**Table of Debye temperature, Poisson's ratio and Young's modulus, crystals of 5 elements**

We calculated Debye temperature, Poisson's ratio and Young's modulus for 15 crystals of 5 elements. The runs used MACE-MPA-0 in MACE 0.3.16. Results are in the table.

| crystal | structure | elastic Debye temperature (K) | Poisson's ratio | Young's modulus (GPa) |
|---|---|---|---|---|
| Sc2AlGa3PN5 | P3 | 465.82 | 0.29 | 126.11 |
| NaAl2Ag3B2S8 | C2 | 307.39 | 0.35 | 59.84 |
| MgCdSi4Sn2O12 | C2 | 443.07 | 0.30 | 111.61 |
| BaSrZrSnO6 | P4/nmm | 503.63 | 0.25 | 209.39 |
| MgZnAlCuTe4 | I-4 | 207.95 | 0.32 | 47.29 |
| MgZn5TeSe3S2 | Pm | 254.86 | 0.31 | 57.49 |
| ZnAu2SiSe2S2 | C2 | 167.27 | 0.37 | 35.23 |
| Ba3LaTaAl3O12 | Amm2 | 500.37 | 0.27 | 207.31 |
| KLaTiRuO6 | P4/mmm | 518.52 | 0.31 | 192.68 |
| BaNaCePO6 | F-43m | 406.41 | 0.35 | 120.25 |
| ZrHfCo2Ni2Si4 | C222 | 480.14 | 0.28 | 230.34 |
| LaScAlBiO6 | R3 | 390.86 | 0.34 | 132.25 |
| KNaTaNbO6 | R3 | 362.42 | 0.27 | 89.03 |
| CoNi5PdIrSi8 | Pm | 452.02 | 0.31 | 188.09 |
| Sc2Al4GaInO12 | P1 | 627.01 | 0.29 | 194.81 |

Crystals with a higher Young's modulus mostly have a higher Debye temperature as well. ZrHfCo2Ni2Si4 and KLaTiRuO6 do not fit. With 230.34 GPa against 192.68 GPa, ZrHfCo2Ni2Si4 has the higher Young's modulus. Its Debye temperature, 480.14 K, is nonetheless lower than that of KLaTiRuO6, 518.52 K.

The same kind of exception occurs for BaSrZrSnO6 and Sc2Al4GaInO12. BaSrZrSnO6 has the higher Young's modulus, 209.39 GPa compared with 194.81 GPa. Its Debye temperature, however, is lower, 503.63 K compared with 627.01 K. The 3 crystals that contain zinc have a mean Young's modulus of 46.67 GPa. The others average 155.14 GPa.